Calculated density, volume per atom and minimum direct gap for crystals of two elements

Here we have 15 crystals of two elements, and the table gives their density, volume per atom and minimum direct gap as we calculate them with revPBE in SIESTA 5.4.2. We work out the mean atomic mass from the formula, so it isn't a result of the calculations.

| crystal | structure | density (g/cm³) | mean atomic mass (u) | volume per atom (Å³) | minimum direct gap (eV) |
|---|---|---|---|---|---|
| MgF2 | P4_2/mnm | 2.87 | 21 | 12.036 | 6.6 |
| SiO2 | P3_121 | 2.49 | 20 | 13.348 | 6.1 |
| SiC | zinc blende | 3.11 | 20 | 10.697 | 4.6 |
| BeSe | zinc blende | 4.19 | 44 | 17.453 | 4.5 |
| SiC | wurtzite | 3.12 | 20 | 10.654 | 3.9 |
| HfO2 | rutile | 8.97 | 70 | 12.985 | 3.8 |
| BeTe | wurtzite | 4.93 | 68 | 23.002 | 3.5 |
| Si3N4 | Fd-3m | 3.89 | 20 | 8.545 | 3.3 |
| MgTe | wurtzite | 3.54 | 76 | 35.633 | 2.5 |
| ZnO | rock salt | 6.61 | 41 | 10.223 | 2.2 |
| TiO2 | rutile | 4.08 | 27 | 10.833 | 1.8 |
| Ta3N5 | Cmcm | 9.70 | 77 | 13.114 | 1.5 |
| ZnO | P4_2/mnm | 5.15 | 41 | 13.119 | 1.1 |
| AlSb | wurtzite | 3.99 | 74 | 30.914 | 1.0 |
| Cu2O | Pn-3m | 5.77 | 48 | 13.726 | 0.4 |

MgTe has the largest volume per atom in the table, 35.633 Å³, and Si3N4 has the smallest, 8.545 Å³. The table shows a clear tendency. Crystals whose volume per atom is larger mostly have a mean atomic mass that is higher too. Compare SiO2 with ZnO (rock salt). With 13.348 Å³ against 10.223 Å³, SiO2 has the larger volume per atom, yet its mean atomic mass of 20 u comes out lower than the 41 u we find for ZnO (rock salt). For Ta3N5 we find a volume per atom of 13.114 Å³ and a mean atomic mass of 77 u. For ZnO (P4_2/mnm) the volume per atom is about the same, 13.119 Å³, but the mean atomic mass is clearly different, 41 u.